Using PBE as implemented in CP2K 2026.2, the effective electron mass and band gap of 9 crystals of space group Pm were calculated. The results are shown below. Before these calculations, the structures were relaxed with r2SCAN. The mean atomic mass is not a result of the calculations but follows directly from the formula. Measured band gaps are usually larger than those obtained with PBE.

```
crystal	electron mass (mₑ)	mean atomic mass (u)	band gap (eV)
Mg3Zn5Se8	0.13	64.47	1.7
Mg3Zn5Te8	0.12	88.79	1.5
Ta2NbVO10	1.66	47.55	1.4
YScInN3	0.47	48.45	1.2
Mg3Zn2Cd3Te8	0.10	97.61	1.1
YScGaN3	0.38	40.93	1.0
YScBN3	0.68	31.12	0.9
YScAlN3	0.33	33.81	0.6
Sn4Te2SeS	0.16	105.13	0.6
```

The band gap shows no steady rise or fall along YScBN3 0.9 eV, YScAlN3 0.6 eV, YScGaN3 1.0 eV, YScInN3 1.2 eV, although only one element changes, moving down its group. No clear connection between the band gap and the mean atomic mass can be seen among these crystals. For the 3 crystals in the table that contain zinc, the mean band gap comes to 1.4 eV. The remaining crystals have a mean of 0.9 eV.